For 19 crystals that contain oxygen, width of the top valence band and minimum direct gap were calculated with r2SCAN using the unnamed plane-wave code and are tabulated below.

```
crystal         structure  top valence band width (eV)  minimum direct gap (eV)
GeO2               P3_121                         0.23                     4.28
La2O3               P-3m1                         0.38                     4.35
LaAlO3               R-3c                         0.53                     4.44
SiO2               P3_121                         0.58                     6.91
SiO2             P4_12_12                         0.61                     6.35
Ga2O3                C2/m                         0.69                     3.07
HfO2               P2_1/c                         0.74                     4.68
CeO2             fluorite                         0.80                     2.30
HfO2               Pca2_1                         0.83                     5.17
BiVO4              I4_1/a                         0.87                     2.52
TiO2              anatase                         0.87                     2.87
BaTiO3   cubic perovskite                         0.96                     2.28
KTaO3    cubic perovskite                         1.10                     3.27
KNbO3    cubic perovskite                         1.10                     2.63
BaTiO3               P4mm                         1.30                     2.71
KNbO3                P4mm                         1.43                     2.90
Li2O         antifluorite                         1.53                     6.20
HfO2             fluorite                         1.90                     4.30
BeO              wurtzite                         2.46                     8.55
```

Width of the top valence band and minimum direct gap show no clear relation in this table. The width of the top valence band ranges from 0.23 eV for GeO2 to 2.46 eV for BeO.